Point defects in crystals that contain hafnium: maximum shift of a host atom and outward shift of the neighbours

The following table contains maximum shift of a host atom and outward shift of the neighbours for 14 point defects in crystals that contain hafnium. The values were calculated with MACE at the MACE-MPA-0 level.

```
crystal     crystal structure                                                               defect  max. shift of a host atom (Å)  mean outward shift of neighbours (Å)
ZrHf3O8                  Pmm2                           Hf vacancy (site 2 of 2), cell of 23 atoms                          0.321                                 0.265
Hf3P2                    Pnma                           Hf vacancy (site 1 of 3), cell of 39 atoms                          0.130                                -0.001
Hf2N2O                   C2/m                   Hf vacancy (next to 4 N and 3 O), cell of 29 atoms                          1.099                                 0.059
Hf3Ti2NbN6               Amm2                           Hf vacancy (site 3 of 3), cell of 23 atoms                          0.107                                 0.062
BaHfAs2                  R-3m                                  Hf-on-Ba antisite, cell of 28 atoms                          0.146                                -0.102
HfRu                     Cmmm  Ru vacancy, −2% biaxial strain in the (110) plane, cell of 31 atoms                          0.064                                -0.023
HfSeS                       –                            S-on-Se antisite, sheet, cell of 36 atoms                          0.030                                -0.017
HfO2                 P4_2/mnm                                          O vacancy, cell of 23 atoms                          0.212                                 0.159
Hf2CrCN2                 P3m1            Cr-on-Hf antisite (next to 3 C and 3 N), cell of 24 atoms                          0.076                                -0.032
Hf3Ge3N8                 Imm2                    Ge-on-Hf antisite (4-fold site), cell of 28 atoms                          0.337                                -0.058
HfC                 rock salt                                          C vacancy, cell of 31 atoms                          0.098                                 0.098
Hf3GeO8                 P-4m2                    Ge-on-Hf antisite (site 1 of 2), cell of 24 atoms                          0.171                                -0.170
Hf3NbCo8                  R3m          Hf vacancy (next to 12 Co, 1 Hf and 3 Nb), cell of 35 atoms                          0.440                                -0.082
ZrHfO4                  P-4m2                                  Zr-on-Hf antisite, cell of 48 atoms                          0.031                                 0.030
```

Among the crystals listed, the Hf vacancy in Hf2N2O has the largest maximum shift of a host atom, at 1.099 Å, and the S-on-Se antisite in HfSeS the smallest, at 0.030 Å. The outward shift of the neighbours and the maximum shift of a host atom do not appear to be related in any clear way here.